Calculations with r2SCAN in Quantum ESPRESSO supplied the minimum direct gaps shown below for 10 crystals that contain oxygen. The geometries were taken from an earlier relaxation with PBE+D3(BJ). The column of mean atomic mass is fixed by the formula of each crystal and is not a computed result.

| crystal | mean atomic mass (u) | minimum direct gap (eV) |
|---|---|---|
| HgO (Pnma) | 108.29 | 1.72 |
| HgO (P3_221) | 108.29 | 1.51 |
| BaZrI2O2 (P4mm) | 85.73 | 2.25 |
| PtO2 (P6_3mc) | 75.69 | 2.24 |
| PtO2 (CdI2 type) | 75.69 | 2.22 |
| ZnO (zinc blende) | 40.69 | 1.13 |
| CrO3 (Ama2) | 25.00 | 2.33 |
| MgTiO3 (P4mm) | 24.03 | 3.79 |
| LiHO (Cmcm) | 7.98 | 4.48 |
| H2O (C222_1) | 6.00 | 6.01 |

In this table the largest minimum direct gap belongs to H2O (6.01 eV) and the smallest to ZnO (1.13 eV). As a rule, though not without exceptions, the crystals whose mean atomic mass is higher have the smaller minimum direct gap. Compared with ZnO, BaZrI2O2 has the higher mean atomic mass (85.73 u against 40.69 u) and yet the larger minimum direct gap (2.25 eV against 1.13 eV).